The data set contains 12 films with (001) faces. For each, the surface energy and density of states near the Fermi level were calculated with PBEsol, using Quantum ESPRESSO 7.5.

```
crystal         crystal structure    film  surface energy (J/m²)  DOS within 0.2 eV of the Fermi level (states/eV per atom)
ScBi(001)               rock salt  15.0 Å                  0.582                                                      0.196
Au(001)                       fcc  10.2 Å                  1.195                                                      0.266
TiSi2(001)                   Cmcm  10.7 Å                  1.825                                                      0.321
PtRu2(001)                   Immm   8.2 Å                  3.603                                                      1.589
CoRuSi2(001)                 P2_1   9.1 Å                  2.110                                                      0.483
TiAl(001)                    C2/m  13.0 Å                  2.413                                                      0.867
ScGe(001)                    Cmcm   9.3 Å                  1.376                                                      0.492
WSi2(001)                  I4/mmm  15.7 Å                  2.823                                                      0.379
MoO2(001)                P4_2/mnm   4.0 Å                  1.692                                                      0.289
Pt(001)                       fcc   5.9 Å                  2.282                                                      1.801
Ti3Sn2Sb2(001)               C2/m  16.1 Å                  1.037                                                      0.819
WMo(001)                     Pmmm   4.4 Å                  3.213                                                      1.007
```

The density of states near the Fermi level ranges from 0.196 states/eV per atom for ScBi(001) to 1.801 states/eV per atom for Pt(001). Crystals with a higher density of states near the Fermi level tend to have a higher surface energy as well, although the relation is not strict. The tendency does not hold for Ti3Sn2Sb2(001) and TiSi2(001). Although the density of states near the Fermi level of Ti3Sn2Sb2(001) is higher (0.819 states/eV per atom compared with 0.321 states/eV per atom), its surface energy, 1.037 J/m², is lower than that of TiSi2(001), 1.825 J/m².